## Calculated formation energy and mean nearest-neighbour distance for crystals of two elements

This entry collects formation energy and mean nearest-neighbour distance of 11 crystals of two elements. We calculated everything with PET-OMat-S, using UPET.

| crystal | formation energy (eV/atom) | mean nearest-neighbour distance (Å) |
|---|---|---|
| NiW3 (Fm-3m) | 0.262 | 2.693 |
| Co3Ag (Pmmn) | 0.310 | 2.480 |
| FeSi (CsCl type) | -0.493 | 2.386 |
| PdPt5 (P-6m2) | 0.038 | 2.774 |
| Cu3As2 (Pn-3m) | 0.175 | 2.429 |
| Zr3Sn (Fm-3m) | -0.224 | 3.067 |
| MnP (Pnma) | -0.663 | 2.270 |
| Ag2Pb (antifluorite) | 0.261 | 2.919 |
| FePd (NiAs type) | 0.003 | 2.678 |
| Ca2Ag7 (Cmcm) | -0.244 | 2.903 |
| BiSb (rock salt) | 0.064 | 3.202 |

There is no obvious pattern linking mean nearest-neighbour distance to formation energy among these crystals.